The table below lists the effective electron mass and minimum direct gap of 8 crystals of space group C222, calculated with mBJ in VASP. Before these calculations, the structures had been relaxed with a different method, PBE. Mean atomic masses were taken from the formulas, not from the calculations.

| crystal | electron mass (mₑ) | mean atomic mass (u) | minimum direct gap (eV) |
|---|---|---|---|
| In6P5N | 0.09 | 71 | 0.8 |
| Al6P5N | 0.34 | 28 | 2.0 |
| Sn2CO6 | 0.52 | 38 | 3.5 |
| SnC2O6 | 0.70 | 27 | 3.8 |
| Ge2CO6 | 0.55 | 28 | 5.7 |
| ZrSi2O6 | 4.87 | 27 | 6.4 |
| HfSi2O6 | 5.33 | 37 | 7.8 |
| Si2CO6 | 0.60 | 18 | 8.3 |

In most cases a crystal with a larger minimum direct gap than another also has a larger effective electron mass. ZrSi2O6 and Si2CO6 break the rule: Si2CO6 has a larger minimum direct gap (8.3 eV against 6.4 eV) and still a smaller effective electron mass (0.60 mₑ against 4.87 mₑ). A series in which one element moves down its group shows the minimum direct gap decreasing at every step: Si2CO6 8.3 eV, Ge2CO6 5.7 eV, Sn2CO6 3.5 eV.